Minimum direct gaps across crystals that contain aluminium

The rows hold 9 crystals that contain aluminium. Their minimum direct gaps are calculated values, obtained with PW91 in Elk. All crystal structures had been relaxed with PBE before these calculations. Mean atomic mass comes from the formula alone, not from the calculations.

| crystal | structure | minimum direct gap (eV) | mean atomic mass (u) |
|---|---|---|---|
| AlBP2 | P3m1 | 1.2 | 25 |
| AlN | wurtzite | 4.1 | 20 |
| GaAlP2 | P3m1 | 1.5 | 40 |
| Al2GaSb3 | P3m1 | 0.3 | 81 |
| AlInP2 | P3m1 | 1.4 | 51 |
| Al2GaP3 | P3m1 | 2.0 | 36 |
| Al2GaAs2P | P3m1 | 1.2 | 51 |
| AlN | rock salt | 5.4 | 20 |
| AlInP2 | R3m | 1.4 | 51 |

Where the mean atomic mass is higher, the minimum direct gap is mostly smaller. One exception is GaAlP2. Its mean atomic mass is higher than that of AlBP2, 40 u against 25 u. Yet its minimum direct gap is larger, 1.5 eV against 1.2 eV. The 6 crystals that contain phosphorus have a mean minimum direct gap of 1.4 eV. The others average 3.3 eV.